For 13 crystals of space group Fm-3m that contain fluorine, we calculated the lattice parameter a and maximum atomic spin moment with PBE+U, using VASP. The results are collected in the table below.

<table>
<tr><th>crystal</th><th>a (Å)</th><th>max. spin moment of an atom (μB)</th></tr>
<tr><td>LiTl2FeF6</td><td>8.39</td><td>4.42</td></tr>
<tr><td>Rb2NaCrF6</td><td>8.59</td><td>2.91</td></tr>
<tr><td>NaCrTl2F6</td><td>8.61</td><td>2.91</td></tr>
<tr><td>NaTl2FeF6</td><td>8.63</td><td>4.42</td></tr>
<tr><td>CrTl2AgF6</td><td>8.79</td><td>2.93</td></tr>
<tr><td>KTl2FeF6</td><td>9.02</td><td>4.42</td></tr>
<tr><td>CrInTl2F6</td><td>9.08</td><td>2.95</td></tr>
<tr><td>K2CrTlF6</td><td>9.12</td><td>2.92</td></tr>
<tr><td>RbK2CrF6</td><td>9.13</td><td>2.91</td></tr>
<tr><td>Cr3PbO4F6</td><td>10.51</td><td>2.49</td></tr>
<tr><td>MnIr3O4F6</td><td>10.79</td><td>4.73</td></tr>
<tr><td>Cr3TlF10</td><td>10.91</td><td>3.00</td></tr>
<tr><td>CsCr3F10</td><td>11.01</td><td>3.00</td></tr>
</table>

Comparing the lattice parameter a with the maximum atomic spin moment, no clear trend emerges across these crystals. Looking at the maximum atomic spin moment, the largest value belongs to MnIr3O4F6 (4.73 μB) and the smallest to Cr3PbO4F6 (2.49 μB).